For 7 crystals of three elements we calculated the effective electron mass and band gap with PBE, running Quantum ESPRESSO, and the results are summarised below. The crystal structures had been relaxed beforehand with PBE+D3(BJ).

| crystal | structure | electron mass (mₑ) | band gap (eV) |
|---|---|---|---|
| LiInO2 | P4/nmm | 0.43 | 1.239 |
| PtSnS4 | P2/m | 0.45 | 0.668 |
| Al2SeS | R3m | 0.49 | 1.238 |
| LiBiBr4 | C2/m | 0.56 | 2.417 |
| Zn2SO4 | P2/c | 0.40 | 2.520 |
| CdSnO2 | P4mm | 0.37 | 0.543 |
| LiBiI4 | C2/m | 0.41 | 1.955 |

In this table there is no clear relation between effective electron mass and band gap. Averaged over the 3 crystals that contain oxygen, the effective electron mass is 0.40 mₑ. For the others it is 0.48 mₑ. Of these crystals, LiBiBr4 has the largest effective electron mass, at 0.56 mₑ, whilst CdSnO2 has the smallest effective electron mass, at 0.37 mₑ.